The density, isotopically pure lattice thermal conductivity at 300 K and volume per atom of 8 crystals of space group P-4m2 that contain sulfur are tabulated below. I obtained them from calculations with PBEsol, carried out in GPAW 26.7.0.

```
crystal  density (g/cm³)  lattice thermal conductivity at 300 K, single isotopes (W/(m K))  volume per atom (Å³)
Cd2SeS              5.31                                                             10.11                 26.25
MgCdS2              3.54                                                             11.24                 23.53
ZnHgS2              6.18                                                              3.82                 22.19
CdZnS2              4.61                                                             15.56                 21.77
Zn2SeS              4.85                                                             20.58                 20.71
Be2TeS              4.11                                                             62.73                 17.95
ZnBeS2              3.46                                                             34.75                 16.63
Be2SeS              3.44                                                            121.04                 15.58
```

Crystals with a higher density tend to have a lower isotopically pure lattice thermal conductivity at 300 K, though not in every case. One exception is Zn2SeS: its density is higher than that of MgCdS2 (4.85 g/cm³ against 3.54 g/cm³), yet its isotopically pure lattice thermal conductivity at 300 K is higher (20.58 W/(m K) against 11.24 W/(m K)). Averaged over the 3 crystals that contain beryllium, the density is 3.67 g/cm³, against 4.90 g/cm³ for the rest. The density ranges from 3.44 g/cm³ for Be2SeS to 6.18 g/cm³ for ZnHgS2. ZnBeS2 and Be2SeS have nearly the same density (3.46 g/cm³ and 3.44 g/cm³) but clearly different isotopically pure lattice thermal conductivities at 300 K (34.75 W/(m K) and 121.04 W/(m K)).